**Crystals that contain platinum compared by volume per atom, formation energy and density**

Collected here are 15 crystals that contain platinum together with their volume per atom, formation energy and density, as calculated in the unnamed code with LDA. The mean atomic mass listed here follows from the formula and is not an outcome of the calculations.

```json
[
  {"crystal": "FeCoPdPtB4", "structure": "P1", "mean atomic mass (u)": 57, "volume per atom (Å³)": 8.9, "formation energy (eV/atom)": -0.268, "density (g/cm³)": 10.8},
  {"crystal": "FeCoPt2B4", "structure": "Pm", "mean atomic mass (u)": 69, "volume per atom (Å³)": 9.1, "formation energy (eV/atom)": -0.254, "density (g/cm³)": 12.5},
  {"crystal": "FePt", "structure": "CsCl type", "mean atomic mass (u)": 125, "volume per atom (Å³)": 13.2, "formation energy (eV/atom)": 0.054, "density (g/cm³)": 15.7},
  {"crystal": "NiPtSiGe", "structure": "P2_1", "mean atomic mass (u)": 89, "volume per atom (Å³)": 13.8, "formation energy (eV/atom)": -0.538, "density (g/cm³)": 10.7},
  {"crystal": "Ti2TaPt3Rh6", "structure": "Pmm2", "mean atomic mass (u)": 123, "volume per atom (Å³)": 13.9, "formation energy (eV/atom)": -0.763, "density (g/cm³)": 14.7},
  {"crystal": "Pd2Pt2SiGe", "structure": "P-6m2", "mean atomic mass (u)": 117, "volume per atom (Å³)": 14.1, "formation energy (eV/atom)": -0.378, "density (g/cm³)": 13.8},
  {"crystal": "CoPt2RuSi8", "structure": "P2/m", "mean atomic mass (u)": 65, "volume per atom (Å³)": 14.5, "formation energy (eV/atom)": -0.519, "density (g/cm³)": 7.4},
  {"crystal": "PdPtSiGe", "structure": "Cm", "mean atomic mass (u)": 101, "volume per atom (Å³)": 15.1, "formation energy (eV/atom)": -0.608, "density (g/cm³)": 11.1},
  {"crystal": "TaPt3", "structure": "Cu3Au type", "mean atomic mass (u)": 192, "volume per atom (Å³)": 15.1, "formation energy (eV/atom)": -0.563, "density (g/cm³)": 21.0},
  {"crystal": "PdPt7Si4Ge4", "structure": "Cm", "mean atomic mass (u)": 117, "volume per atom (Å³)": 15.2, "formation energy (eV/atom)": -0.622, "density (g/cm³)": 12.8},
  {"crystal": "Pt2SiGe", "structure": "Cm", "mean atomic mass (u)": 123, "volume per atom (Å³)": 15.3, "formation energy (eV/atom)": -0.618, "density (g/cm³)": 13.4},
  {"crystal": "Ti2AlPt2P", "structure": "R3m", "mean atomic mass (u)": 91, "volume per atom (Å³)": 16.5, "formation energy (eV/atom)": -0.926, "density (g/cm³)": 9.1},
  {"crystal": "PtGeAs", "structure": "half-Heusler", "mean atomic mass (u)": 114, "volume per atom (Å³)": 18.0, "formation energy (eV/atom)": -0.280, "density (g/cm³)": 10.5},
  {"crystal": "MnPt2Se3", "structure": "P-3m1", "mean atomic mass (u)": 114, "volume per atom (Å³)": 18.5, "formation energy (eV/atom)": -0.165, "density (g/cm³)": 10.2},
  {"crystal": "Pt2Mo2TeSe4S3", "structure": "P3m1", "mean atomic mass (u)": 93, "volume per atom (Å³)": 19.2, "formation energy (eV/atom)": -0.365, "density (g/cm³)": 8.1}
]
```

Of the crystals in the table, FePt has the highest formation energy, at 0.054 eV/atom, while Ti2AlPt2P has the lowest, at -0.926 eV/atom. In this table, the formation energy and the volume per atom show no clear relation to each other. Averaged over the 3 crystals that contain iron, the formation energy comes to -0.156 eV/atom. For the remaining crystals the mean is -0.529 eV/atom.